The calculations used r2SCAN as implemented in the unnamed code. They were carried out for 11 crystals of space group I4/mmm. The table gives the resulting volume per atom and c-axis product of resistivity and mean free path.

| crystal | volume per atom (Å³) | c-axis product of resistivity and mean free path (×10⁻¹⁶ Ω m²) |
|---|---|---|
| CsN2 | 25.839 | 12.344 |
| TiAl4Cu | 18.471 | 7.083 |
| TaNb2 | 18.006 | 5.446 |
| Ti2Ag | 17.081 | 10.849 |
| LaCo2Ge2 | 17.000 | 9.255 |
| Au3Pt | 16.915 | 9.852 |
| Ag3Pt | 16.648 | 11.800 |
| CaCu2Si2 | 16.045 | 10.011 |
| PtRh3 | 14.101 | 3.973 |
| TaNi2 | 12.901 | 16.390 |
| Cu3Pt | 12.525 | 8.477 |

The c-axis product of resistivity and mean free path ranges from 3.973 ×10⁻¹⁶ Ω m² for PtRh3 to 16.390 ×10⁻¹⁶ Ω m² for TaNi2. No clear tendency links the volume per atom to the c-axis product of resistivity and mean free path here. In the series Cu3Pt 8.477 ×10⁻¹⁶ Ω m², Ag3Pt 11.800 ×10⁻¹⁶ Ω m², Au3Pt 9.852 ×10⁻¹⁶ Ω m², one element moves down its group. The c-axis product of resistivity and mean free path does not change in one direction throughout.